### Computed elastic constant C13 and elastic constant C11 of crystals of space group I-4

The table lists elastic constant C13 and elastic constant C11 for 13 crystals of space group I-4. I calculated all values with SevenNet-l3i5+D3(BJ) in SevenNet.

| crystal | C13 (GPa) | C11 (GPa) |
|---|---|---|
| Ge5SnN8 | 145.8 | 240.4 |
| HfGe5N8 | 142.1 | 153.3 |
| ScTi2TaO8 | 113.8 | 372.1 |
| HfZn4SiO8 | 101.9 | 131.9 |
| BNO4 | 98.3 | 236.7 |
| LaScTaNbO8 | 86.0 | 148.6 |
| LaScTa2O8 | 85.0 | 171.0 |
| LaLuNb2O8 | 80.2 | 219.2 |
| LaYNb2O8 | 74.5 | 203.5 |
| AlCu2BSe4 | 61.4 | 94.2 |
| InCu2BSe4 | 60.3 | 90.0 |
| GaCu2BSe4 | 58.5 | 91.8 |
| ScBiO4 | 7.5 | 19.9 |

Where the elastic constant C13 is higher, the elastic constant C11 is mostly higher as well. One exception: HfZn4SiO8 has a higher elastic constant C13 than LaLuNb2O8, 101.9 GPa against 80.2 GPa, but its elastic constant C11 is lower, 131.9 GPa against 219.2 GPa.